**The band gap, formation energy, density and lattice parameter a of crystals of space group R3**

Each row of the table is one of 7 crystals of space group R3, with its band gap, formation energy, density and lattice parameter a as obtained from HSE06 calculations in the unnamed plane-wave code.

| crystal | band gap (eV) | formation energy (eV/atom) | density (g/cm³) | a (Å) |
|---|---|---|---|---|
| CdBiO3 | 1.9 | -0.96 | 8.5 | 5.795 |
| Cd2BiSbO6 | 2.9 | -1.21 | 7.9 | 5.701 |
| CdSbO3 | 2.2 | -1.17 | 6.9 | 5.656 |
| TaNbAg2O6 | 3.6 | -2.01 | 8.0 | 5.536 |
| Na2TaNbO6 | 4.3 | -2.66 | 5.8 | 5.485 |
| Li2TaNbO6 | 5.2 | -2.73 | 6.1 | 5.135 |
| TaNbH2O6 | 3.9 | -1.96 | 6.9 | 4.633 |

- Of the crystals in the table, CdBiO3 has the largest lattice parameter a, at 5.795 Å, and TaNbH2O6 has the smallest, at 4.633 Å.
- Across most of the table, the crystals with a larger band gap are the ones with a smaller lattice parameter a.
- One exception is Cd2BiSbO6 compared with CdSbO3: its band gap is larger, 2.9 eV against 2.2 eV, but its lattice parameter a of 5.701 Å is larger than the 5.656 Å of CdSbO3.